# Crystals with the cubic perovskite structure that contain oxygen: minimum direct gaps

Below are the minimum direct gaps of 7 crystals with the cubic perovskite structure that contain oxygen. They were calculated, not measured. The method was r2SCAN, and the program was VASP. Each crystal structure was first relaxed with PBEsol. The present values were calculated afterwards. The mean atomic mass was taken from the formula. The calculations do not affect it.

\begin{tabular}{lrr}
\hline
crystal & minimum direct gap (eV) & mean atomic mass (u) \\
\hline
AgNbO3 & 1.9 & 49.75 \\
TaAgO3 & 2.6 & 67.36 \\
HfPbO3 & 2.9 & 86.74 \\
BaZrO3 & 4.0 & 55.31 \\
LaAlO3 & 4.1 & 42.78 \\
SrZrO3 & 4.2 & 45.37 \\
CaZrO3 & 4.2 & 35.86 \\
\hline
\end{tabular}

Taken together, the 3 crystals that contain zirconium average 4.1 eV in minimum direct gap. The remaining crystals average 2.9 eV. Where the mean atomic mass is higher, the minimum direct gap is mostly smaller. Compare HfPbO3 with AgNbO3. HfPbO3 has the higher mean atomic mass of the two, 86.74 u against 49.75 u. Its minimum direct gap is still larger, 2.9 eV against 1.9 eV. This pair is an exception.